### Sheets that contain sulfur: energy above the bulk, mean nearest-neighbour distance and layer spacing

For 8 sheets that contain sulfur, the energy above the bulk, mean nearest-neighbour distance and layer spacing below were calculated with CHGNet 0.3.0+D3(BJ) using the chgnet package.

```
crystal      form  energy above the bulk (J/m²)  mean nearest-neighbour distance (Å)  layer spacing (Å)
GaS      2 layers                         0.397                               2.3445             7.4336
ZrS3     2 layers                         0.447                               2.3462             8.6818
GeSeS    2 layers                         0.418                               2.4697             5.9415
MoS2     3 layers                         0.473                               2.4045             6.0472
ZrHfS4   2 layers                         0.366                               2.5401             5.9438
SnS2     4 layers                         0.371                               2.5802             5.7622
TiS3     2 layers                         0.455                               2.2569             8.7166
PtS2     2 layers                         0.664                               2.3893             4.7446
```

The layer spacing ranges from 4.7446 Å for PtS2 to 8.7166 Å for TiS3. Crystals with a larger mean nearest-neighbour distance mostly have a smaller layer spacing. The tendency fails for ZrHfS4 compared with PtS2: mean nearest-neighbour distance 2.5401 Å against 2.3893 Å, yet layer spacing 5.9438 Å against 4.7446 Å, so its layer spacing is larger despite its larger mean nearest-neighbour distance.